We calculated the density of states near the Fermi level, longitudinal speed of sound, Poisson's ratio and formation energy of 6 crystals of space group Pnma with r2SCAN, using VASP 6.6.1. The results are collected in the table.

```
crystal,DOS within 0.2 eV of the Fermi level (states/eV per atom),longitudinal speed of sound (km/s),Poisson's ratio,formation energy (eV/atom)
IrGe,0.5,4.48,0.3336,-0.35
MoP,0.5,7.07,0.2521,-0.60
TiSi,0.3,8.34,0.2201,-0.80
ZrSi,0.2,7.08,0.2278,-0.98
PdGe,0.2,4.78,0.3310,-0.43
PtSi,0.2,4.87,0.3237,-0.69
```

Sorted by Poisson's ratio, the crystals stand in exactly the reverse order of their sorting by longitudinal speed of sound, with no exception. No crystal in the table exceeds the longitudinal speed of sound of TiSi, which is 8.34 km/s, and none falls below that of IrGe, which is 4.48 km/s. The 3 crystals that contain silicon have a mean longitudinal speed of sound of 6.76 km/s. For the others, the mean is 5.44 km/s.